# Crystals of the CsCl type: Fermi velocity and mean nearest-neighbour distance

For 10 crystals of the CsCl type, Fermi velocity and mean nearest-neighbour distance were calculated with LAK using VASP 6.6.1. The results are given below.

```
crystal  mean Fermi velocity (×10⁵ m/s)  mean nearest-neighbour distance (Å)
TaRu                                3.4                                2.769
AuW                                 3.8                                2.805
AgW                                 4.0                                2.807
CuW                                 4.1                                2.630
GaRu                                4.8                                2.634
VRe                                 5.0                                2.643
AlRu                                5.7                                2.601
YCu                                 6.1                                3.057
LiCu                                8.4                                2.563
SiSn                               15.4                                3.019
```

Mean nearest-neighbour distance and Fermi velocity show no consistent connection in these data. Of all entries, YCu shows the largest mean nearest-neighbour distance (3.057 Å) and LiCu the smallest (2.563 Å). Along the series CuW 2.630 Å, AgW 2.807 Å, AuW 2.805 Å, where one element moves down its group, the mean nearest-neighbour distance does not change in one direction throughout.